### Films with (10-10) faces that contain silver, calculated surface energy and mean nearest-neighbour distance

This record gives calculated surface energy and mean nearest-neighbour distance for 8 films with (10-10) faces that contain silver. The calculations were run in LAMMPS with EAM.

| crystal | crystal structure | film | surface energy (J/m²) | mean nearest-neighbour distance (Å) |
|---|---|---|---|---|
| Ag(10-10) | P6_3/mmc | 4.9 Å | 0.7 | 2.83 |
| AgAu(10-10) | R-3m | 6.8 Å | 1.1 | 2.77 |
| Ag2Au7(10-10) | P-31m | 8.6 Å | 1.1 | 2.75 |
| Ag2Pd7(10-10) | P-31m | 8.3 Å | 1.5 | 2.69 |
| NiCu2Ag(10-10) | P-3m1 | 4.6 Å | 1.3 | 2.49 |
| CoAg(10-10) | R-3m | 6.3 Å | 1.2 | 2.54 |
| AlAg(10-10) | R-3m | 4.2 Å | 1.1 | 2.77 |
| Cu2Ag(10-10) | P-3m1 | 4.7 Å | 1.2 | 2.53 |

In most cases, the crystals with the higher surface energy showed the smaller mean nearest-neighbour distance. The trend did not hold for Ag2Pd7(10-10) compared with Cu2Ag(10-10). Although Ag2Pd7(10-10) had the higher surface energy (1.5 J/m² versus 1.2 J/m²), its mean nearest-neighbour distance (2.69 Å) was larger than that of Cu2Ag(10-10) (2.53 Å). Ag(10-10) came out with the largest mean nearest-neighbour distance, 2.83 Å. At the other end, NiCu2Ag(10-10) gave 2.49 Å.